Computed density, mean nearest-neighbour distance and band gap for a set of crystals that contain vanadium

For 9 crystals that contain vanadium, the table gives the density, mean nearest-neighbour distance and band gap as calculated with LDA+U. The calculations were run in SIESTA. The mean atomic mass is taken from the formula of each crystal and does not come from the calculations.

```
crystal    structure  density (g/cm³)  mean atomic mass (u)  mean nearest-neighbour distance (Å)  band gap (eV)
BiVO4       I4_1/amd             6.30                 53.99                                 1.83            2.7
LiV4BiO12        P-1             4.96                 33.98                                 1.79            1.5
ScVO4         I4_1/a             4.41                 26.65                                 1.80            2.5
YVO4          I4_1/a             4.97                 33.97                                 1.82            2.9
BiVO4         I4_1/a             7.16                 53.99                                 1.85            2.3
YScV2O8          I-4             4.71                 30.31                                 1.81            2.5
Ta3VN4O4          Cm             7.85                 59.48                                 1.88            1.4
V2Mn2O7         C2/m             4.01                 29.43                                 1.79            0.7
NbVBi2O8       I-4m2             6.43                 57.48                                 1.88            2.8
```

In this table, a larger mean nearest-neighbour distance mostly goes along with a higher density. LiV4BiO12 and ScVO4 are one counterexample. The mean nearest-neighbour distance of ScVO4 (1.80 Å) is larger than that of LiV4BiO12 (1.79 Å), but the density of ScVO4 (4.41 g/cm³) is lower than that of LiV4BiO12 (4.96 g/cm³).